So far, 6 crystals of space group Fm-3m have been calculated with r2SCAN in the unnamed plane-wave code, and their Drude plasma energy, electron–phonon coupling constant and density are listed in the table.

```
crystal  Drude plasma energy (eV)  electron–phonon coupling λ  density (g/cm³)
W3Mo                        7.274                        0.29             17.0
Ta3Mo                       8.367                        0.69             15.3
TiW3                        7.463                        0.37             15.8
VW3                         6.883                        0.19             16.4
Ta3Nb                       8.848                        1.12             14.6
Ta3Ru                       5.779                        0.27             16.1
```

Among these crystals, W3Mo has the highest density (17.0 g/cm³) and Ta3Nb the lowest (14.6 g/cm³). Where the density is higher, the electron–phonon coupling constant is usually smaller. The trend does not hold for W3Mo and VW3. Although W3Mo has the higher density (17.0 g/cm³ against 16.4 g/cm³), its electron–phonon coupling constant is larger: 0.29 against 0.19. Averaged over the 3 crystals that contain tantalum, the density is 15.3 g/cm³, compared with 16.4 g/cm³ for all others.